This table collects calculated maximum zone-centre phonon frequencies without LO shift for 13 crystals that contain silicon, obtained with PBE in GPAW 26.7.0. The mean atomic mass is not a calculated result but follows from the formula.

```json
[
  {"crystal": "Si2GeSn3 (P3m1)", "max. phonon at Γ, no LO shift (cm⁻¹)": 358.9, "mean atomic mass (u)": 81},
  {"crystal": "FeSi2 (P4/mmm)", "max. phonon at Γ, no LO shift (cm⁻¹)": 540.7, "mean atomic mass (u)": 37},
  {"crystal": "NaAlSi (P4/nmm)", "max. phonon at Γ, no LO shift (cm⁻¹)": 393.8, "mean atomic mass (u)": 26},
  {"crystal": "CoSi (P2_13)", "max. phonon at Γ, no LO shift (cm⁻¹)": 424.3, "mean atomic mass (u)": 44},
  {"crystal": "VRuSi (half-Heusler)", "max. phonon at Γ, no LO shift (cm⁻¹)": 276.1, "mean atomic mass (u)": 60},
  {"crystal": "WSi2 (P6_222)", "max. phonon at Γ, no LO shift (cm⁻¹)": 406.8, "mean atomic mass (u)": 80},
  {"crystal": "SiGe3 (P3m1)", "max. phonon at Γ, no LO shift (cm⁻¹)": 382.2, "mean atomic mass (u)": 61},
  {"crystal": "SiSnC2 (R3m)", "max. phonon at Γ, no LO shift (cm⁻¹)": 790.3, "mean atomic mass (u)": 43},
  {"crystal": "SiSn (wurtzite)", "max. phonon at Γ, no LO shift (cm⁻¹)": 336.5, "mean atomic mass (u)": 73},
  {"crystal": "ZrSi (rock salt)", "max. phonon at Γ, no LO shift (cm⁻¹)": 348.2, "mean atomic mass (u)": 60},
  {"crystal": "ZrSiC2 (R3m)", "max. phonon at Γ, no LO shift (cm⁻¹)": 746.3, "mean atomic mass (u)": 36},
  {"crystal": "MnHgSi (half-Heusler)", "max. phonon at Γ, no LO shift (cm⁻¹)": 195.2, "mean atomic mass (u)": 95},
  {"crystal": "NiPtSi (half-Heusler)", "max. phonon at Γ, no LO shift (cm⁻¹)": 354.8, "mean atomic mass (u)": 94}
]
```

Crystals with a higher maximum zone-centre phonon frequency without LO shift mostly have a lower mean atomic mass, though not without exception. The tendency does not hold for Si2GeSn3 and VRuSi. With 358.9 cm⁻¹ against 276.1 cm⁻¹, Si2GeSn3 leads in maximum zone-centre phonon frequency without LO shift, while its mean atomic mass of 81 u is higher than the 60 u of VRuSi.

A further exception is WSi2, which has a higher maximum zone-centre phonon frequency without LO shift than ZrSi (406.8 cm⁻¹ against 348.2 cm⁻¹) but a higher mean atomic mass (80 u against 60 u). With 348.2 cm⁻¹ and 354.8 cm⁻¹, the maximum zone-centre phonon frequency without LO shift of ZrSi and NiPtSi is almost equal. Their mean atomic mass differs clearly, 60 u for ZrSi and 94 u for NiPtSi. The highest maximum zone-centre phonon frequency without LO shift in the table belongs to SiSnC2 (790.3 cm⁻¹), the lowest to MnHgSi (195.2 cm⁻¹).